This table gives the change in volume per atom, density of states near the Fermi level and distance to the site's neighbours of 12 point defects in crystals that contain tantalum. The values are results of calculations with SCAN in VASP.

| crystal | crystal structure | defect | change in volume (%) | DOS within 0.4 eV of the Fermi level (states/eV per atom) | mean distance to neighbours (Å) |
|---|---|---|---|---|---|
| TaWO4 | Cmmm | 25% Br | 21.86 | 0.4 | 2.664 |
| Ta3W3N4 | P4mm | 25% O | 0.53 | 0.3 | 2.226 |
| TiTaSi2 | P-6m2 | 25% Zr | 2.81 | 0.5 | 2.838 |
| Ti2TaCo9 | P4/mmm | 11.1% Al | 3.37 | 0.8 | 2.598 |
| TaNbCN | P3m1 | 25% P | 5.74 | 0.4 | 2.357 |
| Ta3Nb5N8 | P3m1 | 12.5% O | 0.43 | 0.2 | 2.300 |
| Ta3Nb2 | C2/m | Pb-doped, cell of 25 atoms | 1.20 | 1.0 | 2.960 |
| ZrTi2TaSi8 | Pmm2 | 12.5% Sb | 6.59 | 0.4 | 2.696 |
| TaC | I4/mmm | B-doped, −1.6% biaxial strain in the (001) plane, cell of 32 atoms | 0.30 | 0.3 | 2.213 |
| Ta4CN | P-3m1 | S-doped, cell of 24 atoms | 2.64 | 0.4 | 2.308 |
| TaMoN2 | P-3m1 | 25% C | 1.55 | 0.3 | 2.199 |
| Ta5NbC6 | P2/m | Hf-doped, cell of 24 atoms | 0.81 | 0.3 | 2.258 |

A trend is visible. Crystals with a larger distance to the site's neighbours mostly show a higher density of states near the Fermi level. Compare Ta3Nb5N8 with 12.5% O and B-doped TaC. The distance to the site's neighbours of Ta3Nb5N8 with 12.5% O is larger, at 2.300 Å against 2.213 Å. Yet its density of states near the Fermi level is lower: 0.2 states/eV per atom against 0.3 states/eV per atom.

Of the crystals listed, 5 contain nitrogen. Their mean distance to the site's neighbours is 2.278 Å. The mean for the remainder is 2.604 Å. At the top of the range lies Pb-doped Ta3Nb2, with a distance to the site's neighbours of 2.960 Å. At the bottom lies TaMoN2 with 25% C, with 2.199 Å.